The table below lists volume per atom and density for 12 crystals of the Cu3Au type, calculated with MACE-MPA-0 in MACE. Mean atomic mass comes from the formula alone, not from the calculations.

| crystal | volume per atom (Å³) | density (g/cm³) | mean atomic mass (u) |
|---|---|---|---|
| YTl3 | 27.3 | 10.683 | 176 |
| MgSn3 | 26.0 | 6.067 | 95 |
| Cd3Pb | 25.6 | 8.835 | 136 |
| TmMg3 | 24.9 | 4.030 | 60 |
| LaPd3 | 19.2 | 9.905 | 115 |
| Cd3Ni | 18.4 | 8.948 | 99 |
| Li3Ta | 16.8 | 4.981 | 50 |
| Al3Ir | 14.4 | 7.899 | 68 |
| VRu3 | 13.8 | 10.658 | 89 |
| Fe3Co | 11.8 | 7.990 | 57 |
| TiNi3 | 11.8 | 7.907 | 56 |
| Fe3Si | 11.3 | 7.216 | 49 |

There is a positive tendency between mean atomic mass and volume per atom. Where the mean atomic mass is higher, the volume per atom is mostly larger too. LaPd3 goes against this: its mean atomic mass is higher than that of MgSn3 (115 u against 95 u), yet its volume per atom is smaller (19.2 Å³ against 26.0 Å³). The volume per atom of YTl3 is the largest in the set (27.3 Å³), and that of Fe3Si is the smallest (11.3 Å³).